Calculations with PBE, carried out in VASP 6.6.1, provided the lattice parameter a and formation energy of the 9 crystals of space group C222 that contain platinum given in the table. Unlike the other columns, the mean atomic mass is not obtained from the calculations but from the formula of each crystal.

```json
[
  {"crystal": "AuPtSn8", "a (Å)": 6.64, "mean atomic mass (u)": 134.2, "formation energy (eV/atom)": -0.172},
  {"crystal": "Mg4MnPt", "a (Å)": 5.37, "mean atomic mass (u)": 57.9, "formation energy (eV/atom)": -0.241},
  {"crystal": "Al8Cu2AgPt", "a (Å)": 5.07, "mean atomic mass (u)": 53.8, "formation energy (eV/atom)": -0.255},
  {"crystal": "Al8CoCu2Pt", "a (Å)": 4.91, "mean atomic mass (u)": 49.7, "formation energy (eV/atom)": -0.365},
  {"crystal": "Al8Cu2PtRu", "a (Å)": 5.06, "mean atomic mass (u)": 53.3, "formation energy (eV/atom)": -0.377},
  {"crystal": "Al8Cu2PtIr", "a (Å)": 4.99, "mean atomic mass (u)": 60.9, "formation energy (eV/atom)": -0.439},
  {"crystal": "Al8Cu2PtRh", "a (Å)": 4.99, "mean atomic mass (u)": 53.4, "formation energy (eV/atom)": -0.440},
  {"crystal": "Hf2CoPt3Si4", "a (Å)": 5.54, "mean atomic mass (u)": 111.3, "formation energy (eV/atom)": -0.741},
  {"crystal": "Ti3Pt3SiGe2", "a (Å)": 5.96, "mean atomic mass (u)": 100.2, "formation energy (eV/atom)": -0.894}
]
```

Where the lattice parameter a is larger, the mean atomic mass is mostly higher too. This trend is not followed by Al8Cu2AgPt and Al8Cu2PtIr. For Al8Cu2AgPt, the lattice parameter a is 5.07 Å and the mean atomic mass is 53.8 u, while for Al8Cu2PtIr they are 4.99 Å and 60.9 u. Thus the lattice parameter a of Al8Cu2AgPt is larger, but its mean atomic mass is lower.